Formation energies across crystals that contain vanadium

Here we give the formation energies for 13 crystals that contain vanadium. These are calculated values, obtained with r2SCAN+D3(BJ) in GPAW. Keep in mind that the mean atomic mass is taken from the formula and is not an output of the calculations.

| crystal | structure | formation energy (eV/atom) | mean atomic mass (u) |
|---|---|---|---|
| VTe2 | CdI2 type | -0.4386 | 102 |
| VSn2Se6 | R-3 | -0.4928 | 85 |
| VSnSe4 | P2/m | -0.5696 | 81 |
| VI2Cl2 | Cmmm | -1.1096 | 75 |
| HfTiVTe2S4 | Cm | -1.2391 | 73 |
| VSe4 | C2/c | -0.4597 | 73 |
| VW3S8 | Pmm2 | -1.0245 | 72 |
| NbVReWS8 | Pmm2 | -0.9715 | 64 |
| VMo3Se2S6 | Pm | -0.9891 | 57 |
| VSb2S6 | R3 | -0.4390 | 54 |
| VSbS4 | P2/m | -0.6554 | 50 |
| VMo3S8 | Pmm2 | -1.0680 | 50 |
| VS6N2 | R3 | 0.0878 | 30 |

The formation energy ranges from -1.2391 eV/atom for HfTiVTe2S4 to 0.0878 eV/atom for VS6N2. Knowing the mean atomic mass of a crystal in this set tells us little about its formation energy.